A table of crystals of space group R-3m that contain sulfur with their density, lattice parameter c and band gap

Let us work through a set of 8 crystals of space group R-3m that contain sulfur. Their density, lattice parameter c and band gap were calculated with GPAW at the LDA level and are listed below. Measured band gaps are usually larger than those calculated with LDA. LDA usually gives volumes slightly smaller than measured, and so densities slightly too high.

| crystal | density (g/cm³) | c (Å) | band gap (eV) |
|---|---|---|---|
| RbScS2 | 3.568 | 22.19 | 1.459 |
| KBiS2 | 5.075 | 21.61 | 1.360 |
| SnS2 | 4.590 | 17.43 | 0.733 |
| Pb2TeS | 8.422 | 21.07 | 0.250 |
| CdHgS2 | 8.059 | 18.62 | 0.000 |
| Cd2SeS | 6.897 | 18.91 | 0.000 |
| Pb2SeS | 8.348 | 20.55 | 0.000 |
| Hg2TeS | 10.126 | 19.93 | 0.000 |

As a rule, a higher density tends to come with a smaller band gap in this table, though not in every case. Compare Pb2TeS and Cd2SeS. Pb2TeS has the higher density, 8.422 g/cm³ against 6.897 g/cm³. But its band gap, 0.250 eV, is larger than the 0.000 eV of Cd2SeS. Reading down the density column, Hg2TeS has the highest value at 10.126 g/cm³, and RbScS2 has the lowest at 3.568 g/cm³.